We look at 8 crystals that contain aluminium. The table gives their minimum direct gaps. The values were calculated in VASP with G0W0@PBE. The atomic positions and cells had already been relaxed with PBEsol. Note the mean atomic mass column. It is taken from the formula, not from the calculations.

```
crystal             mean atomic mass (u)  minimum direct gap (eV)
LaAlS3 (I-4m2)                     52.41                    1.701
AlGa2As3 (I-4m2)                   65.20                    1.711
Al3GaAs2P2 (P-4m2)                 45.31                    2.070
Al4GaInP6 (C222)                   39.86                    2.210
AlCoO3 (R-3)                       26.78                    2.345
Al3GaP4 (Cm)                       34.32                    2.565
YAl3N4 (Pm-3m)                     28.23                    2.601
GaAl3N4 (Pm-3m)                    25.84                    3.491
```

Sort the crystals by mean atomic mass. The minimum direct gap then mostly falls. So a higher mean atomic mass tends to mean a smaller minimum direct gap. The trend fails for AlGa2As3 and LaAlS3. Their mean atomic mass values are 65.20 u and 52.41 u. Their minimum direct gap values are 1.711 eV and 1.701 eV. The minimum direct gap of AlGa2As3 is larger, although its mean atomic mass is higher. The minimum direct gap ranges from 1.701 eV for LaAlS3 to 3.491 eV for GaAl3N4.